Here we collect 19 films that contain nitrogen. For each, the surface energy and mean nearest-neighbour distance were calculated with PET-OMAD-S, using UPET.

```
crystal          crystal structure    film  surface energy (J/m²)  mean nearest-neighbour distance (Å)
InAlN2(11-20)                  R3m   9.9 Å                   1.49                                1.921
Al3AsN2(11-20)                P3m1   6.5 Å                   0.63                                1.938
NbCrN(100)                  P4/nmm   4.5 Å                   3.02                                1.957
GaIn3N4(11-20)                 R3m   3.4 Å                   1.18                                1.968
ScAl2GaN4(110)                P4mm   6.4 Å                   1.11                                2.015
HfVN2(11-20)                 P-6m2   8.9 Å                   2.37                                2.030
Ti2CN(11-20)                  R-3m   9.1 Å                   3.52                                2.038
Ta3CN2(010)                   Amm2   9.2 Å                   3.19                                2.045
TiN(001)                 rock salt   6.4 Å                   1.36                                2.052
Hf2AgN3(11-20)                R-3m   4.9 Å                   2.20                                2.057
CaScTlN2(11-20)                R3m   5.1 Å                   1.39                                2.131
Ta2NbN3(10-10)               P-62m  17.7 Å                   3.14                                2.170
YScN2(110)                  P4/mmm   4.7 Å                   1.04                                2.177
HfN(001)                 rock salt   9.0 Å                   1.42                                2.183
Hf2NbN3(001)                  Cmcm   8.9 Å                   1.26                                2.185
YSc4N5(110)                 I4/mmm   6.9 Å                   1.21                                2.194
Sc2InN3(001)                  Immm   4.8 Å                   3.02                                2.219
ScInN2(110)                 P4/mmm  11.4 Å                   1.04                                2.232
Sr2ZrHfN4(010)                C2/m   8.3 Å                   1.67                                2.235
```

The largest mean nearest-neighbour distance in the table belongs to Sr2ZrHfN4(010) (2.235 Å). The smallest mean nearest-neighbour distance belongs to InAlN2(11-20) (1.921 Å). For this set of crystals, the mean nearest-neighbour distance and the surface energy vary without any clear link between them. Ta2NbN3(10-10) and YScN2(110) have nearly the same mean nearest-neighbour distance (2.170 Å and 2.177 Å), yet their values of surface energy differ clearly: 3.14 J/m² against 1.04 J/m².